None of the values in this table are measured. The minimum direct gaps of these 6 crystals that contain arsenic come from HSE06@PBE calculations carried out in GPAW. Keep in mind that the structures were not relaxed with the same method: the relaxation was done with r2SCAN. Unlike the other columns, the mean atomic mass needs no calculation, since the formula alone fixes it. A word of caution: whether all of these crystals can be made is not something these calculations reveal. Some exist only on paper.

\begin{tabular}{lrrr}
\hline
crystal & structure & mean atomic mass (u) & minimum direct gap (eV) \\
\hline
Al2AsP & Cm & 39.96 & 2.557 \\
CsAsF6 & R-3 & 40.23 & 8.272 \\
AlAs & wurtzite & 50.95 & 2.499 \\
AlGaInAs3 & P6\_3mc & 72.72 & 0.829 \\
AlGaSbAs & R3m & 73.35 & 0.993 \\
InAgAsCl & P3m1 & 83.27 & 1.020 \\
\hline
\end{tabular}

Of all the crystals listed, CsAsF6 has the largest minimum direct gap (8.272 eV) and AlGaInAs3 the smallest (0.829 eV). Here mean atomic mass and minimum direct gap tend to go in opposite directions: where the mean atomic mass is higher, the minimum direct gap is mostly smaller. InAgAsCl and AlGaInAs3 run against this: InAgAsCl has the higher mean atomic mass (83.27 u against 72.72 u), yet its minimum direct gap is larger (1.020 eV against 0.829 eV).